## Comparing lattice parameter a and density across crystals of the ReO3 type

For 9 crystals of the ReO3 type, we compute the lattice parameter a and density with PET-OMat-S, using UPET 0.3.1, and collect the results in the table below.

| crystal | a (Å) | density (g/cm³) |
|---|---|---|
| ReO3 | 3.791 | 7.1 |
| Cu3N | 3.812 | 6.1 |
| WS3 | 4.683 | 4.5 |
| Cu3P | 4.359 | 4.4 |
| MoO3 | 3.815 | 4.3 |
| LaF3 | 4.685 | 3.2 |
| YBr3 | 5.585 | 3.1 |
| YF3 | 4.374 | 2.9 |
| YCl3 | 5.280 | 2.2 |

At 5.585 Å, the lattice parameter a of YBr3 is the largest lattice parameter a in the table. The smallest lattice parameter a belongs to ReO3, with 3.791 Å. Most crystals follow one pattern here: the higher the density, the smaller the lattice parameter a. WS3 does not follow this trend. Its density is higher than that of MoO3 (4.5 g/cm³ against 4.3 g/cm³), but its lattice parameter a is larger (4.683 Å against 3.815 Å).